### Crystals that contain gallium: band gaps

Listed are 18 crystals that contain gallium together with their band gaps. The numbers come from calculations with PBE0, run in the unnamed plane-wave code. Structures were relaxed with PBEsol first, and the properties were then calculated on those fixed structures with a different method. The mean atomic mass column is derived from the formula and is not a computed property.

```
crystal        structure  band gap (eV)  mean atomic mass (u)
Sc4GaN5             R-3m          2.041                    32
GaInAs2             P3m1          1.139                    84
GaP          zinc blende          2.893                    50
Ga5AsP4              R3m          2.693                    55
Al3GaO6               R3          7.455                    25
InGaZnO4            Imma          4.052                    45
AlGa3P4            P-43m          2.925                    45
Sc3AlGaInN6           Cm          3.165                    36
Al5GaP6             Pmm2          2.957                    33
GaInCu2Se4           I-4          1.694                    78
Sc2GaInSiO8           Cm          5.434                    33
ScGaN2            P4/mmm          1.344                    36
Ga2InAs3            P3m1          1.313                    80
AlGaInP3          C222_1          2.902                    51
AlGaIn4N6           P3m1          1.790                    53
GaAlP2             P-4m2          2.931                    40
VGaSe4               I-4          1.382                    73
Al5GaAs6            Pmm2          2.749                    55
```

As a rough rule in this set, the larger the band gap, the lower the mean atomic mass, with some pairs breaking the pattern. There are exceptions, InGaZnO4 among them. Its band gap (4.052 eV) is larger than that of Sc4GaN5 (2.041 eV), while its mean atomic mass (45 u) is higher than that of Sc4GaN5 (32 u). Likewise, Al5GaAs6 has a larger band gap than ScGaN2 (2.749 eV and 1.344 eV), while its mean atomic mass of 55 u is higher than the 36 u found for ScGaN2.

Keep in mind that such calculations say nothing about whether each of these crystals can actually be made. Some are known only from calculations.